For 8 point defects in crystals that contain rhenium, the density of states near the Fermi level and substitution energy were calculated with PBE in VASP 6.6.1, and the table gathers the results.

```
crystal    crystal structure                      defect  DOS within 0.4 eV of the Fermi level (states/eV per atom)  substitution energy (eV)
NbReSi                 P-62m  As-doped, cell of 27 atoms                                                      0.510                      1.21
ScNb3Re2                Imm2  Mg-doped, cell of 36 atoms                                                      0.584                      1.14
TiTaRe2              Heusler  Nb-doped, cell of 32 atoms                                                      0.507                      0.27
Ru3Re               P6_3/mmc  Mo-doped, cell of 24 atoms                                                      0.754                      0.03
Pd3Ru3Re2               C2/m  Fe-doped, cell of 32 atoms                                                      1.089                      0.01
FeReAs                 P-62m  Ge-doped, cell of 27 atoms                                                      0.837                     -0.01
TaRe                    Cmmm  Mo-doped, cell of 32 atoms                                                      0.550                     -0.07
ReMoO6                  P4mm  Nb-doped, cell of 32 atoms                                                      0.167                     -1.79
```

At the top stands Fe-doped Pd3Ru3Re2, whose density of states near the Fermi level of 1.089 states/eV per atom is the highest in the table. At the other end lies Nb-doped ReMoO6, at 0.167 states/eV per atom. There is no obvious trend linking substitution energy to density of states near the Fermi level among these crystals.

The defect energies are for neutral defects, with atoms exchanged with the pure elements.